**Table: minimum optical phonon frequency, density and formation energy for crystals of space group R-3m**

For this entry we calculated the minimum optical phonon frequency, density and formation energy of 14 crystals of space group R-3m, using PBEsol as implemented in the unnamed code.

```
crystal      min. optical phonon at Γ (cm⁻¹)  density (g/cm³)  formation energy (eV/atom)
ZrNbSi2                                  168             5.63                       −0.52
NiCu                                     138             9.43                        0.01
SrSi2                                    128             3.28                       −0.36
Ga4C3                                     95             6.10                        0.50
Sc2AlIn2N5                                94             6.21                       −0.95
Y4InN5                                    79             6.44                       −1.45
GaCuS2                                    76             4.32                       −0.40
AlGaCu2O4                                 62             5.74                       −1.74
Al3Cu4                                    61             6.01                        0.01
Cs4TiGeCl12                               27             3.37                       −1.72
Ag6Au7                                    12            14.40                        0.05
InBP2                                    −26             5.09                        0.34
Ti2Ni3S2                                −100             6.12                       −0.53
BaPd4O8                                 −144             5.63                       −0.81
```

Do not look for a trend between the formation energy and the density here, because the table does not show one. The highest formation energy belongs to Ga4C3, with 0.50 eV/atom, and the lowest formation energy to AlGaCu2O4, with −1.74 eV/atom.

Phonon frequencies below zero in this table are imaginary frequencies. They mean the structure is not stable in this form, so do not treat it as a finished result.